Calculated density, Poisson's ratio and bulk modulus of crystals of space group Pmm2

The table below gives the density, Poisson's ratio and bulk modulus of 12 crystals of space group Pmm2, which I calculated with MACE-MPA-0 in MACE.

```
crystal,density (g/cm³),Poisson's ratio,bulk modulus (GPa)
MgZn3Se4,4.53,0.31,53
Al2GaInSb4,4.81,0.29,48
Zn3CdTe2SeS,5.12,0.32,48
Ba2LaInCu2O7,6.36,0.29,89
KLaHf2O6,7.42,0.27,144
BaSrHf2O6,7.75,0.25,160
MnFe2Ni6Pd3,9.23,0.29,178
FeNiCuPd,9.24,0.32,169
Co2AgSn,9.50,0.35,98
CoNiPd2,10.24,0.33,182
NbCrW2C4,11.39,0.31,350
Pt2WMo,18.19,0.31,311
```

As a rule, a higher bulk modulus goes with a higher density in this table, with some exceptions. BaSrHf2O6 and Co2AgSn go against this: BaSrHf2O6 has the higher bulk modulus of the two (160 GPa against 98 GPa), yet its density is lower (7.75 g/cm³ against 9.50 g/cm³).